The distance to the site's neighbours and change in volume per atom of point defects in crystals that contain sulfur

In this section we turn to 10 point defects in crystals that contain sulfur, whose distance to the site's neighbours and change in volume per atom were calculated with r2SCAN+rVV10 using the unnamed code and are set out in the table below.

```
crystal	crystal structure	defect	mean distance to neighbours (Å)	change in volume (%)
SrS3	Aea2	25% Lu	2.970	-4.86
PtS2	CdI2 type	5.56% Sb	2.615	-1.75
Pb6Te2Se3S	P3m1	Sb-doped, cell of 36 atoms	2.936	-0.51
ZrPtTeS3	P3m1	8.33% As	2.504	-0.16
TaMoS4	P-6m2	W-doped, +1% biaxial strain in the (0001) plane, cell of 24 atoms	2.419	0.03
Cu3TeS3Cl	Cm	Se-doped, +0.5% biaxial strain in the (11-20) plane, cell of 32 atoms	2.361	0.12
As2S3	C2/m	8.33% Sn	2.635	0.63
CuInS2	I-42d	As-doped, cell of 32 atoms	2.448	0.74
CdAg2SnSeS3	Cm	8.33% Cl	2.764	0.85
TaS2	R3m	Sb-doped, cell of 24 atoms	2.845	1.36
```

If one sets the change in volume per atom against the distance to the site's neighbours, no consistent pattern emerges for these crystals. The distances to the site's neighbours range from 2.361 Å for Se-doped Cu3TeS3Cl up to 2.970 Å for SrS3 with 25% Lu.